### Computed elastic constant C44 and formation energy for a set of crystals that contain lithium

For 11 crystals that contain lithium, the elastic constant C44 and formation energy were calculated with PBEsol in VASP. The values are given below.

| crystal | C44 (GPa) | formation energy (eV/atom) |
|---|---|---|
| LiAlF4 (P-43m) | 30 | −3.263 |
| LiAlC2O6 (R-3) | 24 | −2.044 |
| CaLi2PbO4 (I-42m) | 23 | −1.879 |
| LiInO2 (I4_1/amd) | 70 | −1.813 |
| Li3BiO4 (I-42m) | 44 | −1.565 |
| Na3LiO2 (R-3m) | 2 | −1.142 |
| LiSc2Rh (Heusler) | 29 | −0.524 |
| LiAu (CsCl type) | 47 | −0.499 |
| Li2AgSn (Heusler) | 47 | −0.324 |
| Li3Ag (P6_3/mmc) | 13 | −0.124 |
| LiInC (half-Heusler) | 66 | 0.400 |

The elastic constant C44 is of no clear help in judging the formation energy for these crystals. Of all entries, the elastic constant C44 is highest for LiInO2, at 70 GPa, and lowest for Na3LiO2, at 2 GPa.